The following table contains calculated values of the maximum atomic spin moment and maximum gap near the Fermi level for 12 point defects in crystals that contain oxygen. The calculations were carried out in SIESTA 5.4.2 with revPBE. All calculations were performed on structures previously relaxed with PBE.

```
crystal	crystal structure	defect	max. spin moment of an atom (μB)	max. gap near the Fermi level (eV)
BiFeO3	R3c	Mn-doped, cell of 30 atoms	3.780	0.558
SrTiO3	R3m	Fe-doped, cell of 35 atoms	3.153	0.942
NaLiCr2O4	P-1	Pb-doped, cell of 32 atoms	2.704	0.469
NbVO5	Cm	O vacancy (next to 1 Nb and 2 V), cell of 27 atoms	0.800	1.487
ZrO2	I4_1/amd	Zr vacancy, cell of 29 atoms	0.626	3.195
KBe2BO3F2	R32	Si-doped, cell of 36 atoms	0.579	2.434
GaInO3	R-3	In vacancy, cell of 39 atoms	0.507	1.484
Sc2AlGaO6	R3	Sn-doped, cell of 40 atoms	0.336	2.994
Ga4GeO8	C2/m	Zn-doped, cell of 26 atoms	0.181	2.031
Y2Si2O7	C2/m	Y interstitial, cell of 34 atoms	0.173	3.848
HfGeO4	I4_1/a	Al-doped, cell of 24 atoms	0.126	4.054
ScGaO3	R3c	Hg-doped, cell of 40 atoms	0.113	2.703
```

A larger maximum gap near the Fermi level tends to go with a smaller maximum atomic spin moment in this table. An exception is found in the Zr vacancy in ZrO2 and Zn-doped Ga4GeO8: the Zr vacancy in ZrO2 has the larger maximum gap near the Fermi level of the two (3.195 eV against 2.031 eV), yet its maximum atomic spin moment is larger than that of Zn-doped Ga4GeO8 (0.626 μB against 0.181 μB). Similarly, the tendency is not reproduced in the comparison of the Y interstitial in Y2Si2O7 with Hg-doped ScGaO3. Of the two, the Y interstitial in Y2Si2O7 has the larger maximum gap near the Fermi level (3.848 eV, compared with 2.703 eV for Hg-doped ScGaO3), while its maximum atomic spin moment (0.173 μB) is larger than that of Hg-doped ScGaO3 (0.113 μB). In this set, the maximum gap near the Fermi level is largest for Al-doped HfGeO4 and smallest for Pb-doped NaLiCr2O4, with values of 4.054 eV and 0.469 eV.